### Results for crystals of two elements: density of states near the Fermi level, elastic constant C11 and elastic constant C13

For each of 15 crystals of two elements, the workflow calculated the density of states near the Fermi level, elastic constant C11 and elastic constant C13 with WC, using SIESTA 5.4.2. The results are collected in the following table.

```json
[
  {"crystal": "NaGe2 (CdI2 type)", "DOS within 0.2 eV of the Fermi level (states/eV per atom)": 0.462, "C11 (GPa)": 88.03, "C13 (GPa)": 15},
  {"crystal": "Li2Ag (P6/mmm)", "DOS within 0.2 eV of the Fermi level (states/eV per atom)": 0.361, "C11 (GPa)": 58.68, "C13 (GPa)": 21},
  {"crystal": "GeSn (P-3m1)", "DOS within 0.2 eV of the Fermi level (states/eV per atom)": 0.216, "C11 (GPa)": 74.55, "C13 (GPa)": 30},
  {"crystal": "CuO (P4_2/mmc)", "DOS within 0.2 eV of the Fermi level (states/eV per atom)": 0.533, "C11 (GPa)": 230.65, "C13 (GPa)": 150},
  {"crystal": "MgZr (CsCl type)", "DOS within 0.2 eV of the Fermi level (states/eV per atom)": 0.604, "C11 (GPa)": 89.98, "C13 (GPa)": 71},
  {"crystal": "MgPd (P4/mmm)", "DOS within 0.2 eV of the Fermi level (states/eV per atom)": 0.337, "C11 (GPa)": 137.16, "C13 (GPa)": 97},
  {"crystal": "LaCu2 (P6/mmm)", "DOS within 0.2 eV of the Fermi level (states/eV per atom)": 0.586, "C11 (GPa)": 131.24, "C13 (GPa)": 61},
  {"crystal": "Li2Zn (P6/mmm)", "DOS within 0.2 eV of the Fermi level (states/eV per atom)": 0.374, "C11 (GPa)": 73.41, "C13 (GPa)": 7},
  {"crystal": "TiCu3 (Fm-3m)", "DOS within 0.2 eV of the Fermi level (states/eV per atom)": 0.717, "C11 (GPa)": 290.07, "C13 (GPa)": 159},
  {"crystal": "HfN (WC type)", "DOS within 0.2 eV of the Fermi level (states/eV per atom)": 0.754, "C11 (GPa)": 474.89, "C13 (GPa)": 94},
  {"crystal": "NbSi2 (I4/mmm)", "DOS within 0.2 eV of the Fermi level (states/eV per atom)": 0.314, "C11 (GPa)": 262.70, "C13 (GPa)": 104},
  {"crystal": "WSi2 (I4/mmm)", "DOS within 0.2 eV of the Fermi level (states/eV per atom)": 0.084, "C11 (GPa)": 431.78, "C13 (GPa)": 96},
  {"crystal": "MgZn (P4/mmm)", "DOS within 0.2 eV of the Fermi level (states/eV per atom)": 0.309, "C11 (GPa)": 54.84, "C13 (GPa)": 51},
  {"crystal": "MgCu2 (P6/mmm)", "DOS within 0.2 eV of the Fermi level (states/eV per atom)": 0.330, "C11 (GPa)": 194.49, "C13 (GPa)": 51},
  {"crystal": "ZrN (WC type)", "DOS within 0.2 eV of the Fermi level (states/eV per atom)": 0.749, "C11 (GPa)": 435.59, "C13 (GPa)": 90}
]
```

Among all entries, TiCu3 shows the highest elastic constant C13 and Li2Zn the lowest elastic constant C13, with values of 159 GPa and 7 GPa respectively. Comparing the columns shows that a higher elastic constant C11 mostly accompanies a higher elastic constant C13, even if the pattern has exceptions.

The tendency does not hold for CuO and HfN. Here the crystal with the higher elastic constant C13 is CuO (150 GPa against 94 GPa), but the elastic constant C11 of CuO (230.65 GPa) is lower than that of HfN (474.89 GPa). The tendency is broken by MgZn and NaGe2 as well, since MgZn has the higher elastic constant C13 (51 GPa against 15 GPa) while its elastic constant C11, 54.84 GPa, is lower than the 88.03 GPa of NaGe2.